Minimum direct gap and effective hole mass across crystals of three elements

We ran TASK calculations in GPAW 26.7.0 on 10 crystals of three elements, and the table shows the resulting minimum direct gap and effective hole mass. The geometries were taken from an earlier relaxation with HSE06. The mean atomic mass is not a result of the calculations but follows directly from the chemical formula.

| crystal | structure | minimum direct gap (eV) | hole mass (mₑ) | mean atomic mass (u) |
|---|---|---|---|---|
| SrCaO2 | R-3m | 5.3 | 1.190 | 40 |
| Ca2HfO4 | I4/mmm | 5.2 | 1.439 | 46 |
| Ba3Se2S | Immm | 3.6 | 0.626 | 100 |
| Ba5TeSe4 | I4/m | 3.4 | 0.579 | 113 |
| AlAgS2 | P3m1 | 3.2 | 0.760 | 50 |
| NbBiO4 | P2/c | 2.9 | 0.865 | 61 |
| ScCuS2 | R-3m | 2.5 | 0.564 | 43 |
| ScInS2 | R3m | 2.2 | 0.341 | 56 |
| AlAuSe2 | I-42d | 1.3 | 0.479 | 95 |
| SnPb5Te6 | C2/m | 1.3 | 0.127 | 160 |

For the 3 crystals that contain oxygen, the minimum direct gap averages 4.5 eV, whereas the other crystals come to 2.5 eV on average. Sorting the table by effective hole mass shows the minimum direct gap mostly rising with it, so crystals with a larger effective hole mass usually have a larger minimum direct gap. NbBiO4 and Ba3Se2S break the pattern: NbBiO4 has the larger effective hole mass of the two (0.865 mₑ versus 0.626 mₑ), and still its minimum direct gap (2.9 eV) is smaller than that of Ba3Se2S (3.6 eV).